For 13 zinc-doped crystals, the distance to the site's neighbours, change in volume per atom and substitution energy were calculated with r2SCAN in the unnamed code. The results are given in the following table.

| crystal | crystal structure | defect | mean distance to neighbours (Å) | change in volume (%) | substitution energy (eV) |
|---|---|---|---|---|---|
| SiC | P3m1 | Zn-doped, cell of 40 atoms | 2.04 | 1.09 | 4.385 |
| SrCuAs | P6_3/mmc | Zn-doped, cell of 24 atoms | 2.47 | 0.96 | 0.496 |
| CaLiSn | P-6m2 | Zn-doped, cell of 36 atoms | 2.78 | -0.73 | -0.025 |
| Pd | fcc | Zn-doped, cell of 27 atoms | 2.73 | -0.45 | -1.685 |
| Pt2Si | I4/mmm | Zn-doped, cell of 24 atoms | 2.70 | 0.24 | 1.569 |
| YAlInN3 | P3m1 | Zn-doped, cell of 54 atoms | 2.28 | 0.63 | 3.403 |
| AlGaIn2Sb4 | P3m1 | Zn-doped, −2.4% biaxial strain in the (0001) plane, cell of 32 atoms | 2.61 | -0.50 | 0.018 |
| Al4Ga3P7 | R3m | Zn-doped, cell of 42 atoms | 2.37 | -0.11 | 1.201 |
| InCuO2 | C2/m | Zn-doped, +0.75% biaxial strain in the (11-20) plane, cell of 36 atoms | 1.83 | 0.74 | -0.079 |
| AlAg6Bi | Pmm2 | Zn-doped, cell of 32 atoms | 2.92 | -0.16 | 0.102 |
| SrTe | rock salt | Zn-doped, cell of 32 atoms | 3.16 | -0.12 | 4.199 |
| Pd9Sn2Bi | P4/mmm | Zn-doped, cell of 24 atoms | 2.79 | -1.55 | 0.384 |
| MnAl12 | Im-3 | Zn-doped, cell of 26 atoms | 2.76 | -0.37 | 0.208 |

The data indicate that distance to the site's neighbours and change in volume per atom tend to move in opposite directions. A larger distance to the site's neighbours is mostly accompanied by a smaller change in volume per atom. One exception is Zn-doped SrTe, compared with Zn-doped AlGaIn2Sb4. Although the distance to the site's neighbours of Zn-doped SrTe is larger (3.16 Å against 2.61 Å), its change in volume per atom (-0.12 %) is larger than that of Zn-doped AlGaIn2Sb4 (-0.50 %). A mean distance to the site's neighbours of 2.24 Å is obtained for the 3 crystals that contain indium, against 2.67 Å for all others. Defect energies are stated for neutral defects, with atoms exchanged with the pure elements.